Mean nearest-neighbour distance and lattice parameter c of crystals with the rutile structure

We calculated the mean nearest-neighbour distance and lattice parameter c of 12 crystals with the rutile structure with PET-MAD-S 1.6+D3(BJ), using UPET, and collect the values below.

```
crystal,mean nearest-neighbour distance (Å),c (Å)
SiO2,1.76,2.662
GeO2,1.87,2.866
MgH2,1.91,2.995
TiO2,1.94,2.947
SnO2,2.05,3.201
HgF2,2.05,4.207
HfO2,2.08,3.226
CdF2,2.20,3.520
SrF2,2.40,3.868
MgCl2,2.48,3.696
RuSn2,2.59,3.221
MgBr2,2.64,3.930
```

HgF2 reaches the largest lattice parameter c in the table (4.207 Å), while SiO2 has the smallest (2.662 Å). The mean nearest-neighbour distance and the lattice parameter c tend to move together. Where the mean nearest-neighbour distance is larger, the lattice parameter c is mostly larger too. RuSn2 and HgF2 go against this tendency. RuSn2 has the larger mean nearest-neighbour distance (2.59 Å against 2.05 Å), yet its lattice parameter c, 3.221 Å, is smaller than that of HgF2, 4.207 Å. Each step in SiO2 2.662 Å, GeO2 2.866 Å, SnO2 3.201 Å takes one element one period further down its group, and each step raises the lattice parameter c. Crystals that contain fluorine (3 in the table) reach a mean lattice parameter c of 3.865 Å, compared with 3.194 Å for the rest. HgF2 and HfO2 nearly match in mean nearest-neighbour distance (2.05 Å and 2.08 Å). In lattice parameter c they are clearly apart, with 4.207 Å for HgF2 and 3.226 Å for HfO2.